Calculated electron affinity, minimum direct gap and ionisation energy for films that contain calcium

The values of electron affinity, minimum direct gap and ionisation energy shown here for 8 films that contain calcium come from LDA calculations carried out in GPAW. For the structures, we used geometries relaxed with r2SCAN.

| crystal | crystal structure | film | electron affinity (eV) | minimum direct gap (eV) | ionisation energy (eV) |
|---|---|---|---|---|---|
| Ca2SF2(10-11) | P-3m1 | 9.0 Å | 1.49 | 1.09 | 2.576 |
| CaF2(111) | fluorite | 18.8 Å | 1.67 | 6.96 | 8.414 |
| CaCl2(001) | Pnnm | 10.3 Å | 2.15 | 4.85 | 6.946 |
| Ca2PI(11-20) | R-3m | 12.9 Å | 2.68 | 1.41 | 4.086 |
| Ca3SeS2(11-20) | P-6m2 | 6.0 Å | 2.91 | 1.74 | 4.584 |
| SrCaTe2(110) | P4/mmm | 12.9 Å | 3.07 | 1.73 | 4.797 |
| CaC2(010) | C2/c | 8.2 Å | 3.57 | 2.02 | 5.589 |
| CaZn2P2(10-11) | P-3m1 | 12.3 Å | 4.09 | 0.92 | 4.989 |

In this set, Ca2SF2(10-11) has the lowest ionisation energy, at 2.576 eV, and CaF2(111) the highest ionisation energy, at 8.414 eV. Broadly speaking, crystals whose minimum direct gap is larger mostly have a higher ionisation energy too. This does not hold for Ca2PI(11-20) and CaZn2P2(10-11). The minimum direct gap of Ca2PI(11-20) is larger (1.41 eV against 0.92 eV), but its ionisation energy of 4.086 eV is lower than the 4.989 eV of CaZn2P2(10-11).